# Maximum gap near the Fermi level and maximum atomic spin moment of silicon vacancies in crystals that contain nitrogen

We calculated the maximum gap near the Fermi level and maximum atomic spin moment of 7 silicon vacancies in crystals that contain nitrogen with PBE in CP2K, and the results are listed below. Before these calculations, all structures were relaxed with PBEsol.

<table>
<tr><th>crystal</th><th>crystal structure</th><th>defect</th><th>max. gap near the Fermi level (eV)</th><th>max. spin moment of an atom (μB)</th></tr>
<tr><td>HfSi4GeN8</td><td>I-4</td><td>Si vacancy, cell of 27 atoms</td><td>1.647</td><td>0.86</td></tr>
<tr><td>Si5GeN8</td><td>R-3m</td><td>Si vacancy (4-fold site), cell of 27 atoms</td><td>2.063</td><td>0.03</td></tr>
<tr><td>Si2GeN4</td><td>Cc</td><td>Si vacancy (site 2 of 2), cell of 27 atoms</td><td>2.157</td><td>0.72</td></tr>
<tr><td>Si3Ge3N8</td><td>R3</td><td>Si vacancy, cell of 27 atoms</td><td>1.895</td><td>0.77</td></tr>
<tr><td>Si3Ge2SnN8</td><td>Pm</td><td>Si vacancy (site 1 of 3), cell of 27 atoms</td><td>2.323</td><td>0.00</td></tr>
<tr><td>Ge2SiN4</td><td>I-42d</td><td>Si vacancy, cell of 27 atoms</td><td>1.523</td><td>0.80</td></tr>
<tr><td>Si3N4</td><td>P31c</td><td>Si vacancy (site 2 of 2), cell of 27 atoms</td><td>3.470</td><td>0.95</td></tr>
</table>

No crystal here goes above the maximum atomic spin moment of the Si vacancy in Si3N4, which is 0.95 μB, or below that of the Si vacancy in Si3Ge2SnN8, which is 0.00 μB. The maximum atomic spin moment does not follow the maximum gap near the Fermi level in any obvious way across this set of crystals.